Below you will find 14 crystals that contain tin, each with its maximum zone-centre phonon frequency without LO shift and elastic constant C44 as calculated in SevenNet with SevenNet-0.

```
crystal,"max. phonon at Γ, no LO shift (cm⁻¹)",C44 (GPa)
SnPb3Te3Se (P4/mmm),112.3,12
PdRuSn8 (I-4c2),151.6,7
GeSn (zinc blende),185.5,12
Cu2AuSn3 (P6_3/mmc),191.3,23
Fe13Sn3 (Pm-3m),246.1,46
ScMn3Fe3Sn6 (P6mm),248.5,26
Mg2SiSnP4 (I-4),405.9,31
Fe2SnPbO6 (P4/mmm),545.3,32
Sr2NbSnO6 (P4/mmm),617.0,53
CaMoSnO6 (P312),703.0,32
Ba4Sn3PbO12 (Im-3m),707.7,72
Zr3Sn3N8 (R-3m),729.1,63
SrCaSn2O6 (P4/mmm),746.5,67
Si3GeSnC3 (R3m),849.7,48
```

Of the crystals in the table, Si3GeSnC3 has the highest maximum zone-centre phonon frequency without LO shift (849.7 cm⁻¹) and SnPb3Te3Se the lowest maximum zone-centre phonon frequency without LO shift (112.3 cm⁻¹). As a rough guide, the crystals whose elastic constant C44 is higher are mostly also the ones whose maximum zone-centre phonon frequency without LO shift is higher. The tendency does not hold for Ba4Sn3PbO12 and Si3GeSnC3. Although Ba4Sn3PbO12 has a higher elastic constant C44 (72 GPa against 48 GPa), its maximum zone-centre phonon frequency without LO shift (707.7 cm⁻¹) is lower than that of Si3GeSnC3 (849.7 cm⁻¹). Averaged over the 5 crystals that contain oxygen, the maximum zone-centre phonon frequency without LO shift is 663.9 cm⁻¹. For the remaining crystals the mean is 346.7 cm⁻¹.